**Crystals of space group R3m that contain sulfur compared by formation energies**

Take 10 crystals of space group R3m that contain sulfur. Their formation energies were worked out with PBE in Quantum ESPRESSO 7.5, and that is what the table shows. The mean atomic mass column is different from the others, since it comes straight from the formula rather than from any calculation.

```
crystal,mean atomic mass (u),formation energy (eV/atom)
Hg4Te2SeS,146.1,-0.129
Hg6PbS7,116.8,-0.158
Sn4PbTe2S3,103.3,-0.379
Pb4TeSe2S,143.3,-0.521
Zn3PbS4,66.4,-0.654
Zn4HgS5,62.2,-0.671
CdZnS2,60.5,-0.698
Zn3Cd2S5,58.1,-0.717
Zn7Se3S4,58.8,-0.756
MgZn4S5,44.6,-0.929
```

Of all the crystals here, the formation energy is highest for Hg4Te2SeS (−0.129 eV/atom) and lowest for MgZn4S5 (−0.929 eV/atom). The formation energy and the mean atomic mass go the same way on the whole, in that the higher the one, the higher the other, as a rule rather than without fail.

Compare Hg6PbS7 with Pb4TeSe2S. The formation energy is higher for Hg6PbS7 (−0.158 eV/atom against −0.521 eV/atom), but the mean atomic mass of Hg6PbS7 is lower (116.8 u against 143.3 u). Averaged over the 6 crystals that contain zinc, the formation energy is −0.738 eV/atom. For the remaining ones it is −0.297 eV/atom.